# Minimum optical phonon frequency, band gap and maximum zone-centre phonon frequency without LO shift across crystals that contain tellurium, calculated values

For 6 crystals that contain tellurium I calculated the minimum optical phonon frequency, band gap and maximum zone-centre phonon frequency without LO shift with PBE in Quantum ESPRESSO 7.5. The results are in the table that follows.

| crystal | structure | min. optical phonon at Γ (cm⁻¹) | band gap (eV) | max. phonon at Γ, no LO shift (cm⁻¹) |
|---|---|---|---|---|
| MgZnHgTe3 | P3m1 | 23.0 | 0.348 | 253.91 |
| CdHgTeSe | R3m | 25.5 | 0.000 | 148.48 |
| MgZn3Te2S2 | P3m1 | 35.3 | 0.502 | 336.54 |
| Mg2Cd2TeSe3 | Pmm2 | 37.0 | 1.001 | 274.49 |
| Zn2Cd2TeSe3 | Pmm2 | 38.0 | 0.359 | 195.41 |
| Zn2CdTeS2 | Imm2 | 45.0 | 0.482 | 279.19 |

No crystal in the table exceeds Mg2Cd2TeSe3 in band gap (1.001 eV), and none falls below CdHgTeSe (0.000 eV). I see a tendency for the band gap to follow the maximum zone-centre phonon frequency without LO shift: where the maximum zone-centre phonon frequency without LO shift is higher, the band gap is mostly larger too. I find that MgZnHgTe3 and Zn2Cd2TeSe3 break the tendency. MgZnHgTe3 has the higher maximum zone-centre phonon frequency without LO shift (253.91 cm⁻¹ to 195.41 cm⁻¹), while its band gap, 0.348 eV, is smaller than that of Zn2Cd2TeSe3, 0.359 eV. Crystals that contain magnesium (3 of them) average 0.617 eV in band gap, while the remaining ones average 0.280 eV. With values of 274.49 cm⁻¹ and 279.19 cm⁻¹, Mg2Cd2TeSe3 and Zn2CdTeS2 are almost equal in maximum zone-centre phonon frequency without LO shift, yet their band gap differs clearly: 1.001 eV against 0.482 eV.